We ran PET-OMat-S calculations in UPET 0.3.1 on 9 crystals of two elements, and what you see in the table are the resulting Young's modulus and formation energy.

```
crystal   structure  Young's modulus (GPa)  formation energy (eV/atom)
MnFe2          Cmmm                    202                      0.0491
WSi2         P6_222                    324                     -0.2633
PtPb2        I4/mcm                     36                     -0.1518
CaAg3    Cu3Au type                     24                     -0.1426
FeNi7          C2/m                    247                     -0.0382
TaW5           Cmmm                    313                     -0.0374
Si5Sn         I-4m2                    117                      0.0952
Nb3Al5         Pmmm                    175                     -0.3363
SiSn           Pmma                     75                      0.1602
```

So here the formation energy doesn't follow the Young's modulus in any obvious way. For formation energy, the two ends are SiSn at 0.1602 eV/atom and Nb3Al5 at -0.3363 eV/atom.